We consider 9 crystals that contain silicon. Their effective electron mass, effective hole mass and volume per atom were computed in VASP at the PBEsol level and are listed below.

| crystal | structure | electron mass (mₑ) | hole mass (mₑ) | volume per atom (Å³) |
|---|---|---|---|---|
| ScCuSi2O6 | C2/c | 0.8 | 2.83 | 13.869 |
| LuYSi2O7 | C2/c | 0.5 | 2.59 | 12.777 |
| Mg2SiSnN4 | Ama2 | 0.2 | 1.13 | 12.230 |
| Si3Sn3N8 | C2 | 0.3 | 1.43 | 12.077 |
| CdSi2SnO7 | C2 | 0.4 | 1.79 | 12.020 |
| Zn4SiGe2SnN8 | P1 | 0.2 | 0.54 | 11.538 |
| ZnSiBi2O6 | R3 | 0.6 | 1.33 | 11.429 |
| Si2GeSn3N8 | Cm | 0.3 | 0.69 | 11.011 |
| SiGe5N8 | F-43m | 0.4 | 0.69 | 9.671 |

- The volume per atom and the effective hole mass tend to rise together. Where the volume per atom is larger, the effective hole mass is mostly larger too.
- Compare Mg2SiSnN4 and CdSi2SnO7. The volume per atom of Mg2SiSnN4 is larger, at 12.230 Å³ against 12.020 Å³. Yet its effective hole mass is smaller: 1.13 mₑ against 1.79 mₑ.
- The 3 crystals that contain germanium have a mean volume per atom of 10.740 Å³. For the others, the mean is 12.400 Å³.
- The volume per atom spans a range from 9.671 Å³ for SiGe5N8 to 13.869 Å³ for ScCuSi2O6.